**A table of maximum atomic spin moment and gap between filled and empty levels for antimony-doped crystals that contain oxygen**

We look at 9 antimony-doped crystals that contain oxygen in this table. The columns hold the maximum atomic spin moment and gap between filled and empty levels. Every value was calculated with GPAW 26.7.0 using HSE06@PBE. Before these calculations, each structure was relaxed with PBE.

```
crystal  crystal structure                      defect  max. spin moment of an atom (μB)  gap between filled and empty levels (eV)
Si2N2O              Cmc2_1  Sb-doped, cell of 30 atoms                              0.19                                     1.478
ZrHfO4               P-4m2  Sb-doped, cell of 24 atoms                              0.22                                     0.972
GeO2                    C2  Sb-doped, cell of 24 atoms                              0.19                                     1.565
ZrO2              P4_2/nmc  Sb-doped, cell of 24 atoms                              0.21                                     0.977
WSiO4                I-4m2  Sb-doped, cell of 24 atoms                              0.59                                     1.513
SnSiO4                  P2  Sb-doped, cell of 36 atoms                              0.18                                     1.475
SiO2                    C2  Sb-doped, cell of 24 atoms                              0.21                                     1.858
HfSiO4            I4_1/amd  Sb-doped, cell of 48 atoms                              0.18                                     1.501
SiGeN2O               P2_1  Sb-doped, cell of 30 atoms                              0.18                                     1.322
```

- In this table, knowing the gap between filled and empty levels of a crystal tells you little about its maximum atomic spin moment. The two are not clearly linked.
- Take Sb-doped WSiO4 and Sb-doped HfSiO4. By gap between filled and empty levels they are almost twins, at 1.513 eV and 1.501 eV. By maximum atomic spin moment they differ clearly, at 0.59 μB and 0.18 μB.
- In this table, 6 crystals contain silicon. Their mean gap between filled and empty levels is 1.524 eV. The remaining crystals average 1.171 eV.
- Start with the extremes. Sb-doped SiO2 has the largest gap between filled and empty levels in the table, at 1.858 eV. Sb-doped ZrHfO4 has the smallest, at 0.972 eV.